### Band gaps for a set of crystals that contain gallium

We calculate the band gaps of 13 crystals that contain gallium. We use PBEsol and run the calculations in CP2K. The table below shows the results. The formula fixes the mean atomic mass. The calculations do not produce it.

```
crystal             mean atomic mass (u)  band gap (eV)
Al2GaN3 (Cmc2_1)                    27.6            3.2
MgAlGaO4 (R3m)                      26.4            2.8
Al2GaInO6 (P-6m2)                   33.5            1.8
AlGaAsP (C2)                        50.7            1.1
Y2AlGa2N5 (R-3m)                    41.4            0.9
Al2Ga3Sb4As (Imm2)                  82.5            0.3
AlGa2InSb4 (Pmm2)                   96.0            0.2
ZrHfGa2P4F2 (Imm2)                  57.1            0.0
GaIn2SbAs2 (Imm2)                   95.2            0.0
Lu2GaInSe6 (P-6m2)                 100.8            0.0
Cr4AlGaB4 (Cmmm)                    34.8            0.0
GaCoSn (I4mm)                       82.5            0.0
Y2GaAs3 (P-6m2)                     78.7            0.0
```

The mean atomic mass and the band gap tend to move in opposite directions. A higher mean atomic mass usually goes with a smaller band gap. Cr4AlGaB4 has a mean atomic mass of 34.8 u and a band gap of 0.0 eV. Al2Ga3Sb4As has a higher mean atomic mass, 82.5 u. Its band gap, 0.3 eV, is nonetheless larger. This pair goes against the trend. Group the crystals. Those that contain aluminium (8 of them) average 1.3 eV in band gap. The remaining ones average 0.0 eV.